# Mean nearest-neighbour distance, lattice parameter c and product of resistivity and mean free path in a set of crystals of space group P2/m

The table below gives the mean nearest-neighbour distance, lattice parameter c and product of resistivity and mean free path of 9 crystals of space group P2/m. I calculated all values with PBEsol in GPAW.

```
crystal  mean nearest-neighbour distance (Å)  c (Å)  resistivity × mean free path (×10⁻¹⁶ Ω m²)
TiNbMo2                                 2.70  5.252                                        5.90
TaNbMo2                                 2.74  5.303                                        6.86
Al5Cu                                   2.71  6.849                                        6.93
Al5Ag                                   2.79  7.084                                        7.73
NbWMo2                                  2.73  5.255                                        8.48
ZrTiSi2                                 2.62  5.891                                       13.06
Al5Co                                   2.60  6.512                                       13.50
ZrTiGe2                                 2.65  6.116                                       15.75
ZrTiC2                                  2.18  5.465                                       17.63
```

Where one crystal has a larger mean nearest-neighbour distance than another, its product of resistivity and mean free path is in most cases smaller. Compared with TiNbMo2, Al5Ag has a larger mean nearest-neighbour distance, 2.79 Å against 2.70 Å. Its product of resistivity and mean free path, however, is larger: 7.73 ×10⁻¹⁶ Ω m² for Al5Ag and 5.90 ×10⁻¹⁶ Ω m² for TiNbMo2. For ZrTiC2 17.63 ×10⁻¹⁶ Ω m², ZrTiSi2 13.06 ×10⁻¹⁶ Ω m², ZrTiGe2 15.75 ×10⁻¹⁶ Ω m², which varies only one element down a group of the periodic table, the product of resistivity and mean free path changes direction along the way.